Calculations with PBE in VASP 6.6.1 gave the maximum atomic spin moment, mean nearest-neighbour distance, work function and surface energy shown here. The table contains 11 films that contain nickel.

| crystal | crystal structure | film | max. spin moment of an atom (μB) | mean nearest-neighbour distance (Å) | work function (eV) | surface energy (J/m²) |
|---|---|---|---|---|---|---|
| NiPt(11-20) | WC type | 9.5 Å | 0.9 | 2.53 | 4.94 | 1.83 |
| Ni3Pd2(001) | C2/m | 16.4 Å | 0.9 | 2.51 | 4.83 | 1.79 |
| VNi2(010) | Immm | 5.3 Å | 0.8 | 2.49 | 4.49 | 2.83 |
| MnNi3(111) | Cu3Au type | 8.2 Å | 3.7 | 2.49 | 4.76 | 2.00 |
| MnNi(110) | P4/mmm | 10.4 Å | 3.7 | 2.48 | 4.57 | 1.70 |
| FeNi3(111) | Cu3Au type | 10.2 Å | 3.0 | 2.47 | 5.02 | 2.00 |
| Fe2Ni(110) | I4/mmm | 5.3 Å | 2.9 | 2.47 | 4.47 | 2.35 |
| MnFeNi2(110) | P4/mmm | 3.7 Å | 3.8 | 2.44 | 4.47 | 1.99 |
| Fe2Ni3(100) | C2/m | 7.2 Å | 2.8 | 2.43 | 4.51 | 2.20 |
| FeNi(11-20) | R-3m | 7.6 Å | 2.9 | 2.42 | 4.21 | 2.19 |
| FeCoNi(100) | I4mm | 5.0 Å | 2.9 | 2.38 | 4.44 | 2.33 |

A larger mean nearest-neighbour distance tends to go with a larger work function. The rule does not hold for every pair. VNi2(010) and FeNi3(111) go against this tendency. VNi2(010) has the larger mean nearest-neighbour distance of the two (2.49 Å against 2.47 Å). Yet its work function is smaller (4.49 eV against 5.02 eV). The mean nearest-neighbour distance ranges from 2.38 Å for FeCoNi(100) to 2.53 Å for NiPt(11-20).